Results for point defects in crystals that contain magnesium: calculated maximum atomic spin moment and gap between filled and empty levels

For each of 13 point defects in crystals that contain magnesium, the maximum atomic spin moment and gap between filled and empty levels given in the table were obtained from WC calculations carried out with SIESTA 5.4.2. The calculations were performed on structures that had been relaxed with r2SCAN beforehand.

```
crystal     crystal structure                                               defect  max. spin moment of an atom (μB)  gap between filled and empty levels (eV)
MgCu2SiS4              Pmn2_1                           Sb-doped, cell of 32 atoms                             0.183                                      0.05
Mg2ZnSe2S               I-4m2                                               20% As                             0.545                                      0.28
Mg2SeS                    R3m  Mg vacancy (next to 1 S and 3 Se), cell of 31 atoms                             0.581                                      0.23
MgSe              zinc blende                           Bi-doped, cell of 54 atoms                             0.533                                      0.00
Mg4ZnO5                  C2/m                           Ag-doped, cell of 30 atoms                             0.387                                      0.22
MgCdSiSnO6                 R3                  Cd-on-Sn antisite, cell of 70 atoms                             0.243                                      0.29
Mg6ZnCdO8                P2/m           Mg vacancy (site 4 of 4), cell of 31 atoms                             0.245                                      0.00
MgSiO3                    R-3                           Sb-doped, cell of 40 atoms                             0.286                                      0.24
MgZn4S5                   R3m                                              6.67% P                             0.590                                      0.00
Mg2Si            antifluorite                         Si vacancy, cell of 47 atoms                             0.000                                      0.00
La2MgGeO6                 R-3                           Bi-doped, cell of 70 atoms                             0.204                                      0.30
K2MgZnF6                Fm-3m                                             14.3% Tl                             0.373                                      0.20
MgO2                     Pa-3                           Li-doped, cell of 48 atoms                             0.075                                      0.00
```

No clear relation between gap between filled and empty levels and maximum atomic spin moment is apparent in this table.